## Results for crystals that contain magnesium: Debye temperature, formation energy and heat capacity at 300 K

Here are the Debye temperature, formation energy and heat capacity at 300 K of 12 crystals that contain magnesium. None of these values is taken from experiment: each comes from my own PBEsol calculation in VASP.

```
crystal         structure  elastic Debye temperature (K)  formation energy (eV/atom)  isobaric heat capacity at 300 K (J/(K·mol of atoms))
MgHg3Te4            P-43m                            141                       -0.30                                                    24
Mg4AgAu3Sb4         P-43m                            209                       -0.40                                                    25
MgZn2TeS2            P3m1                            282                       -0.82                                                    23
Mg2Sn        antifluorite                            316                       -0.22                                                    24
Mg3As2              P-3m1                            327                       -0.61                                                    24
Mg8SiSn3            Pm-3m                            340                       -0.19                                                    24
Li5Mg3               Cmmm                            377                       -0.05                                                    24
LiMgAs       half-Heusler                            430                       -0.74                                                    23
MgZnO2                 Cm                            464                       -2.10                                                    19
Mg2Si        antifluorite                            569                       -0.16                                                    23
YMg2B6               R-3m                            905                       -0.28                                                    17
MgTi3B8            P6/mmm                           1206                       -0.84                                                    15
```

I find the highest Debye temperature for MgTi3B8 (1206 K) and the lowest for MgHg3Te4 (141 K). In most cases, the crystal with the higher Debye temperature has the lower heat capacity at 300 K. I note an exception in Li5Mg3 and MgZn2TeS2: Li5Mg3 has the higher Debye temperature (377 K, against 282 K for MgZn2TeS2), while its heat capacity at 300 K of 24 J/(K·mol of atoms) is higher than the 23 J/(K·mol of atoms) of MgZn2TeS2.